Computed distance to the site's neighbours and change in volume per atom for lanthanum-doped crystals

I calculated the distance to the site's neighbours and change in volume per atom of 9 lanthanum-doped crystals with MACE-MPA-0 in MACE, and the table below lists the results.

<table>
<tr><th>crystal</th><th>crystal structure</th><th>defect</th><th>mean distance to neighbours (Å)</th><th>change in volume (%)</th></tr>
<tr><td>MgZn3O4</td><td>P3m1</td><td>La-doped, cell of 32 atoms</td><td>2.26</td><td>5.408</td></tr>
<tr><td>HfO2</td><td>P2_1/c</td><td>La-doped, cell of 24 atoms</td><td>2.40</td><td>5.650</td></tr>
<tr><td>AcN</td><td>wurtzite</td><td>La-doped, cell of 36 atoms</td><td>2.47</td><td>-1.184</td></tr>
<tr><td>SrCaO4</td><td>C2</td><td>La-doped, cell of 54 atoms</td><td>2.49</td><td>2.078</td></tr>
<tr><td>Ba2AlOsO6</td><td>Fm-3m</td><td>La-doped, cell of 30 atoms</td><td>2.74</td><td>-1.253</td></tr>
<tr><td>W</td><td>bcc</td><td>La-doped, cell of 32 atoms</td><td>2.84</td><td>2.196</td></tr>
<tr><td>ThOs2B2</td><td>Fddd</td><td>La-doped, cell of 30 atoms</td><td>3.03</td><td>0.184</td></tr>
<tr><td>BaNi2P4</td><td>I4/mmm</td><td>La-doped, cell of 28 atoms</td><td>3.51</td><td>-1.982</td></tr>
<tr><td>SrCa5</td><td>C2/m</td><td>La-doped, cell of 36 atoms</td><td>3.90</td><td>-1.194</td></tr>
</table>

I see a tendency for the change in volume per atom to be smaller where the distance to the site's neighbours is larger. Compare La-doped W and La-doped AcN. The distance to the site's neighbours of La-doped W is larger (2.84 Å against 2.47 Å), and still its change in volume per atom is larger (2.196 % against -1.184 %). The same kind of break shows up for La-doped ThOs2B2 and La-doped Ba2AlOsO6. With 3.03 Å, La-doped ThOs2B2 has a larger distance to the site's neighbours than La-doped Ba2AlOsO6 with 2.74 Å, but La-doped ThOs2B2 ends up with the larger change in volume per atom, 0.184 % versus -1.253 %. Averaged over the 4 crystals that contain oxygen, the distance to the site's neighbours is 2.47 Å. For the rest it is 3.15 Å.